In the table, 6 crystals that contain magnesium are given with their reflectance at 589 nm and band gap, which were obtained from SCAN+rVV10 calculations in VASP. All structures had been relaxed beforehand, with HSE06.

| crystal | structure | reflectance at 589 nm (%) | band gap (eV) |
|---|---|---|---|
| MgSiO3 | Cmcm | 7.7 | 5.98 |
| MgP4 | P2_1/c | 31.3 | 0.78 |
| Mg2AsP7 | P1 | 31.9 | 0.66 |
| MgAs2P2 | P2_1/c | 34.1 | 0.38 |
| MgAs3P | Pc | 36.5 | 0.34 |
| MgAs4 | P2_1/c | 39.2 | 0.31 |

Without exception, the ranking by reflectance at 589 nm runs opposite to the ranking by band gap. Of all crystals in the table, MgAs4 has the smallest band gap (0.31 eV) and MgSiO3 the largest (5.98 eV).